### Crystals that contain zirconium, calculated density of states near the Fermi level, formation energy and maximum atomic spin moment

The density of states near the Fermi level, formation energy and maximum atomic spin moment below were calculated for 9 crystals that contain zirconium with PBE, using VASP.

```
crystal            DOS within 0.2 eV of the Fermi level (states/eV per atom)  formation energy (eV/atom)  max. spin moment of an atom (μB)
ZrMnInAu (P4mm)                                                          0.8                      −0.178                              3.17
Zr3Mn3Bi2 (R32)                                                          1.1                       0.086                              2.73
ZrHf2CrN4 (Pmm2)                                                         0.4                      −1.401                              2.57
Sr2ZrFeO6 (Fm-3m)                                                        0.4                      −2.620                              1.68
Zr2VN3 (I4/mmm)                                                          0.5                      −1.443                              1.47
ZrRuPb2O6 (I4/m)                                                         0.3                      −1.740                              1.38
Zr2VIr3Si3 (Amm2)                                                        0.5                      −0.940                              1.34
ZrV (Cmmm)                                                               1.7                       0.303                              0.81
ZrTiFe2H2 (Amm2)                                                         0.8                      −0.200                              0.37
```

By and large, the crystals with the higher density of states near the Fermi level are also those with the higher formation energy. Compare Sr2ZrFeO6 with ZrRuPb2O6. With 0.4 states/eV per atom, Sr2ZrFeO6 has the higher density of states near the Fermi level (against 0.3 states/eV per atom), yet its formation energy of −2.620 eV/atom is lower than the −1.740 eV/atom of ZrRuPb2O6. Of all entries, ZrV has the highest density of states near the Fermi level (1.7 states/eV per atom) and ZrRuPb2O6 the lowest (0.3 states/eV per atom).